This data set lists the formation energy, density and volume per atom of 7 crystals of space group Cmm2, all calculated with LDA in VASP 6.6.1.

```
crystal     formation energy (eV/atom)  density (g/cm³)  volume per atom (Å³)
AlGa3As2N2                     -0.3588             5.43                 15.82
Nb2Si2Ge3C                      0.2256             6.08                 16.10
CaHfCo5Ni5                     -0.0764             9.15                 12.21
Hf2VIrO8                       -2.9024             9.15                 11.01
Hf2NbIrO8                      -3.0043             9.20                 11.58
Hf2TaIrO8                      -3.0425            10.23                 11.61
TaNbNiMo3                      -0.0185            11.50                 14.94
```

The largest volume per atom in the table belongs to Nb2Si2Ge3C, at 16.10 Å³. The smallest belongs to Hf2VIrO8, at 11.01 Å³. There is a tendency, with some exceptions, for the formation energy to be higher in crystals where the volume per atom is larger.

Compare Hf2TaIrO8 with Hf2VIrO8. Although Hf2TaIrO8 has the larger volume per atom (11.61 Å³, against 11.01 Å³ for Hf2VIrO8), its formation energy of -3.0425 eV/atom is lower than the -2.9024 eV/atom of Hf2VIrO8. Consider Hf2VIrO8 11.01 Å³, Hf2NbIrO8 11.58 Å³, Hf2TaIrO8 11.61 Å³. Here a single element moves down its group, and the volume per atom goes up with every step.